## Computed formation energy, mean nearest-neighbour distance and density for crystals of three elements

This table lists 13 crystals of three elements with their formation energy, mean nearest-neighbour distance and density. All values were calculated with LDA in VASP.

```
crystal            formation energy (eV/atom)  mean nearest-neighbour distance (Å)  density (g/cm³)
YGaPt (P-62m)                         -1.1263                               2.7287             10.5
NaAlSi (P4/nmm)                       -0.1119                               2.7121              2.2
LiAuPd2 (Heusler)                     -0.2615                               2.6557             12.0
CuAuSn2 (Pnnm)                        -0.1403                               2.6479             10.4
Hf3SnSe8 (C2/m)                       -0.9365                               2.6032              7.4
HfTa3Si4 (Pmma)                       -0.3490                               2.5832             11.1
Ge2Sb2S5 (Cm)                         -0.3207                               2.5394              4.6
LaRhSi3 (I4mm)                        -0.9007                               2.5077              6.2
Ca2HN (R-3m)                          -1.0750                               2.4162              2.6
LaScO3 (P-6m2)                        -3.5563                               2.1902              4.3
Mg2SO (I-42d)                         -2.0902                               2.0855              2.4
NbAlN2 (R-3m)                         -1.4832                               2.0551              6.6
TiVO4 (P2_1/c)                        -3.0823                               1.8898              4.6
```

Crystals with a higher formation energy mostly have a larger mean nearest-neighbour distance as well, though the rule does not hold for every pair. Against this tendency, Ge2Sb2S5 has a higher formation energy than YGaPt (-0.3207 eV/atom against -1.1263 eV/atom) but a smaller mean nearest-neighbour distance (2.5394 Å against 2.7287 Å). Of all entries, YGaPt has the largest mean nearest-neighbour distance (2.7287 Å) and TiVO4 the smallest (1.8898 Å).